### Band gaps in a set of crystals of space group P3m1

The table below gives the band gaps of 10 crystals of space group P3m1, calculated with PW91 in SIESTA. Prior to these calculations, all structures had been relaxed using r2SCAN. Unlike the other columns, the mean atomic mass is taken from the formula rather than from the calculations.

| crystal | band gap (eV) | mean atomic mass (u) |
|---|---|---|
| ZnCd7Se8 | 0.718 | 92.75 |
| TiMoN2 | 0.000 | 42.96 |
| MgCd3O4 | 0.208 | 53.19 |
| AlGaBN3 | 2.917 | 24.92 |
| ZrSiC2 | 0.623 | 35.83 |
| Mo3Si5C8 | 0.000 | 32.77 |
| MgCu3O4 | 0.000 | 34.87 |
| MgZn3O4 | 1.403 | 35.56 |
| NbSiC2 | 0.000 | 36.25 |
| Si2GeSn | 0.000 | 61.88 |

No clear relationship between the mean atomic mass and the band gap emerges from this table.